**Computed volume per atom and formation energy across crystals that contain indium**

In this experiment the volume per atom and formation energy of 7 crystals that contain indium were computed with mBEEF, and VASP was used for all runs. The table collects the results.

| crystal | structure | volume per atom (Å³) | formation energy (eV/atom) |
|---|---|---|---|
| In3BN4 | P-43m | 12.49 | 0.012 |
| InNi4Ge3 | Im-3m | 13.05 | -0.073 |
| GaIn3N4 | P-43m | 14.48 | -0.112 |
| Al2In4PN5 | P3m1 | 15.18 | -0.279 |
| In2Au2Pd | P-3m1 | 20.09 | -0.328 |
| In7Pd3 | Im-3m | 21.19 | -0.478 |
| Al2In4As5P | P3m1 | 26.09 | -0.415 |

Crystals with a higher formation energy tend to have a smaller volume per atom. Al2In4As5P and In7Pd3 go against this tendency: Al2In4As5P has the higher formation energy (-0.415 eV/atom against -0.478 eV/atom), yet its volume per atom is larger, 26.09 Å³ against 21.19 Å³.

If only the 3 crystals that contain nitrogen are taken, the mean formation energy is -0.126 eV/atom. For the crystals that remain it is -0.324 eV/atom. In the formation energy column, the top value is found for In3BN4 and the bottom value for In7Pd3, 0.012 eV/atom and -0.478 eV/atom respectively.